### Computed distance to the site's neighbours and change in volume per atom for point defects in crystals that contain silicon

Listed below are the distance to the site's neighbours and change in volume per atom of 13 point defects in crystals that contain silicon. All values are calculated, with PBEsol as the method and Quantum ESPRESSO as the program.

```
crystal,crystal structure,defect,mean distance to neighbours (Å),change in volume (%)
Si2GeO6,C2,12.5% B,1.4683,-3.196
Si2SnN4,P2_1/m,"B-doped, cell of 28 atoms",1.6224,-2.373
MgSiO3,C2/m,25% Al,1.7853,0.675
Si3Sn3N8,Pm,"Al-doped, cell of 28 atoms",1.9064,2.131
Si4SnC5,P3m1,"N-doped, cell of 40 atoms",1.9567,-0.440
TiSi6C7,R3m,16.7% Al,2.0017,2.337
WSiC2,P6_3mc,"Al-doped, cell of 32 atoms",2.0215,1.176
CoNiSi,half-Heusler,"Fe-doped, cell of 24 atoms",2.2818,0.011
TaSi4C5,P3m1,"As-doped, cell of 40 atoms",2.3096,2.783
SiGePbC,P3m1,"12.5% As, −2.4% biaxial strain in the (0001) plane",2.4411,0.751
Co4Si3Ge,R3,25% Ni,2.5436,1.163
LaRu3Si2,P6/mmm,25% Sb,2.5785,4.724
Co3IrSi4,R3,25% Ge,2.6171,2.656
```

The largest change in volume per atom in the table belongs to LaRu3Si2 with 25% Sb (4.724 %), the smallest to Si2GeO6 with 12.5% B (-3.196 %). A larger distance to the site's neighbours is, for the most part, accompanied by a larger change in volume per atom.

The comparison of Fe-doped CoNiSi with Al-doped Si3Sn3N8 runs against this tendency. Although the distance to the site's neighbours of Fe-doped CoNiSi is larger, at 2.2818 Å compared with 1.9064 Å, its change in volume per atom of 0.011 % is smaller than the 2.131 % of Al-doped Si3Sn3N8. For Co4Si3Ge with 25% Ni and LaRu3Si2 with 25% Sb, the distances to the site's neighbours agree closely, at 2.5436 Å and 2.5785 Å, whereas the changes in volume per atom, 1.163 % and 4.724 %, are clearly distinct.